Computed values for crystals of four elements: transverse speed of sound, elastic constant C13 and elastic constant C12

Calculated transverse speed of sound, elastic constant C13 and elastic constant C12 are given for 8 crystals of four elements. The calculations were done with SevenNet-0+D3(BJ) in SevenNet.

| crystal | transverse speed of sound (km/s) | C13 (GPa) | C12 (GPa) |
|---|---|---|---|
| ZrAl2PbO6 (P4/mmm) | 3.80 | 136.27 | 170 |
| Mg2HfSiO6 (R3) | 3.87 | 79.10 | 146 |
| LuGa2InO6 (P-3m1) | 3.04 | 131.40 | 135 |
| AlGa3In2N6 (P3m1) | 3.49 | 104.61 | 125 |
| YScInN3 (P3m1) | 3.52 | 97.94 | 115 |
| LiTa2AuO6 (R3) | 1.70 | 83.71 | 81 |
| NaHf2BiO6 (P4/mmm) | 2.92 | 104.81 | 75 |
| Ba2AgSbO6 (I4/m) | 2.28 | 71.60 | 72 |

When the crystals are compared, a higher transverse speed of sound is usually matched by a higher elastic constant C12. One exception is YScInN3 compared with LuGa2InO6: YScInN3 has the higher transverse speed of sound of the two (3.52 km/s against 3.04 km/s), yet its elastic constant C12 is lower (115 GPa against 135 GPa). Of all entries, the transverse speed of sound of Mg2HfSiO6 is highest (3.87 km/s). That of LiTa2AuO6 is lowest (1.70 km/s).